# Phosphorus-doped crystals that contain carbon: calculated distance to the site's neighbours, change in volume per atom and substitution energy

Calculations with PET-OMat-S in UPET have given us the distance to the site's neighbours, change in volume per atom and substitution energy of 13 phosphorus-doped crystals that contain carbon, which are set out in the table below.

| crystal | crystal structure | defect | mean distance to neighbours (Å) | change in volume (%) | substitution energy (eV) |
|---|---|---|---|---|---|
| Si7C | Amm2 | P-doped, cell of 32 atoms | 2.410 | 3.184 | -1.85 |
| Ca2Si3C | R32 | P-doped, cell of 24 atoms | 2.415 | 5.034 | -1.60 |
| Ge3C | P-4m2 | P-doped, cell of 32 atoms | 2.401 | 3.596 | -1.38 |
| TaSiC2 | P3m1 | P-doped, cell of 36 atoms | 2.368 | 2.141 | 0.09 |
| HfTiC2 | R-3m | P-doped, cell of 28 atoms | 2.419 | 3.224 | 0.31 |
| CaC2 | C2/c | P-doped, cell of 24 atoms | 1.614 | 1.837 | 0.93 |
| Hf2TiCN2 | P3m1 | P-doped, cell of 24 atoms | 2.398 | 3.881 | 1.28 |
| Ta2NbC3 | Immm | P-doped, cell of 30 atoms | 2.454 | 3.072 | 1.34 |
| TaSi5C6 | P3m1 | P-doped, cell of 48 atoms | 2.158 | 2.269 | 1.34 |
| Si3GeC2 | Cm | P-doped, cell of 24 atoms | 1.878 | -0.062 | 1.34 |
| TiAl2Mo3C2 | P3m1 | P-doped, cell of 32 atoms | 2.278 | 2.989 | 1.48 |
| Li3LaSeC | P3m1 | P-doped, cell of 24 atoms | 2.560 | -1.007 | 1.58 |
| SiC | P6_3mc | P-doped, −1.6% biaxial strain in the (0001) plane, cell of 32 atoms | 2.107 | 1.594 | 2.48 |

On the whole, crystals with a higher substitution energy tend to have a smaller change in volume per atom, although the trend is not without exceptions. This tendency does not hold everywhere. P-doped Hf2TiCN2 has a higher substitution energy than P-doped Si7C (1.28 eV against -1.85 eV), yet its change in volume per atom of 3.881 % is larger than the 3.184 % of P-doped Si7C.

Another pair that departs from the tendency is P-doped Ta2NbC3 and P-doped TaSiC2. Although the substitution energy of P-doped Ta2NbC3 is higher, at 1.34 eV compared with 0.09 eV, its change in volume per atom is larger, with 3.072 % against 2.141 % for P-doped TaSiC2. Among these crystals, P-doped SiC has the highest substitution energy, at 2.48 eV, while P-doped Si7C has the lowest, at -1.85 eV.

The defects are taken to be neutral, and the energies quoted assume that atoms are exchanged with the pure elements.